## Basal-plane product of resistivity and mean free path, basal-plane Drude plasma energy and basal-plane phonon-limited resistivity at 300 K in crystals of three elements

I ran r2SCAN calculations in the unnamed code on 7 crystals of three elements to get their basal-plane product of resistivity and mean free path, basal-plane Drude plasma energy and basal-plane phonon-limited resistivity at 300 K. The table gives the results.

\begin{tabular}{lrrr}
\hline
crystal & basal-plane product of resistivity and mean free path (×10⁻¹⁶ Ω m²) & basal-plane Drude plasma energy (eV) & basal-plane phonon-limited resistivity at 300 K (μΩ cm) \\
\hline
AlCu2Ag (P4mm) & 8.32 & 8.273 & 5 \\
NiAuSn2 (P-3m1) & 9.32 & 7.048 & 9 \\
NbCo2Rh (P4/mmm) & 10.45 & 4.754 & 10 \\
TiNbC2 (P4/mmm) & 9.80 & 6.000 & 19 \\
Ta2VN3 (P-62m) & 29.29 & 2.878 & 20 \\
HfTiSi (P4/nmm) & 9.72 & 4.337 & 27 \\
NbNiGe (P6\_3mc) & 79.55 & 1.369 & 158 \\
\hline
\end{tabular}

On the whole, the basal-plane Drude plasma energy is lower where the basal-plane phonon-limited resistivity at 300 K is higher. An exception I find is TiNbC2, whose basal-plane phonon-limited resistivity at 300 K (19 μΩ cm) is higher than that of NbCo2Rh (10 μΩ cm) while its basal-plane Drude plasma energy (6.000 eV) is higher than that of NbCo2Rh (4.754 eV). The 3 crystals that contain niobium have a mean basal-plane phonon-limited resistivity at 300 K of 62 μΩ cm, the others one of 15 μΩ cm.